Table of density and effective electron mass for crystals that contain tellurium

For 17 crystals that contain tellurium I computed density and effective electron mass at the r2SCAN+D3(BJ) level in VASP 6.6.1. The table gives the values. I derived the mean atomic mass from each formula. It is not a calculated result.

```
crystal        structure  density (g/cm³)  electron mass (mₑ)  mean atomic mass (u)
BiSbTe2Se           P2/m             6.92                0.10                 133.0
BiSbTe2Se            R3m             6.94                0.10                 133.0
GaIn5Te3Se3           Cm             5.47                0.11                 105.3
GaInTeSe             R3m             5.42                0.12                  97.8
Sb4Te5Se              Cm             6.29                0.13                 120.4
Sb6Te3Se4S2          P-1             5.83                0.13                  99.6
Ga4Te3Se           P-6m2             5.32                0.16                  92.6
As2Te3              Pnma             5.77                0.18                 106.5
BiSbTe2Se             Cm             6.93                0.18                 133.0
In2TeSe             C2/m             6.06                0.19                 109.1
Bi4Sb4TeSe5S6         Pm             6.26                0.20                 101.9
InSiTe3            P-31m             5.58                0.28                 105.1
GaSb3Te2S4            Cm             5.21                0.35                  81.8
Ga3Te2S             C2/m             4.88                0.36                  82.7
Si2TeS3               Cm             2.80                0.80                  46.7
Mo4Te6SeS             Pm             7.36                0.81                 105.0
TeBr4           I4_1/amd             4.33                1.09                  89.4
```

I find the highest density for Mo4Te6SeS (7.36 g/cm³) and the lowest for Si2TeS3 (2.80 g/cm³). As a rule, the density is higher where the mean atomic mass is higher, though not in every case.

This does not hold for Sb4Te5Se and Mo4Te6SeS. Although Sb4Te5Se has the higher mean atomic mass (120.4 u against 105.0 u), its density of 6.29 g/cm³ is lower than that of Mo4Te6SeS, 7.36 g/cm³. Although the atoms of Sb4Te5Se are heavier than those of Mo4Te6SeS, Sb4Te5Se is the less dense of the two. This follows from the volume per atom, which is 31.8 Å³ for Sb4Te5Se and 23.7 Å³ for Mo4Te6SeS. Since density is mean atomic mass over that volume, the extra room outweighs the extra mass. I record a further deviation for GaIn5Te3Se3 relative to Sb6Te3Se4S2: the mean atomic mass of GaIn5Te3Se3 (105.3 u) is higher than that of Sb6Te3Se4S2 (99.6 u), whereas the density of GaIn5Te3Se3 (5.47 g/cm³) is lower than that of Sb6Te3Se4S2 (5.83 g/cm³). Why is GaIn5Te3Se3 less dense than Sb6Te3Se4S2 when its atoms are heavier? They take up more room, 32.0 Å³ per atom compared with 28.3 Å³, and density is mean atomic mass over volume per atom.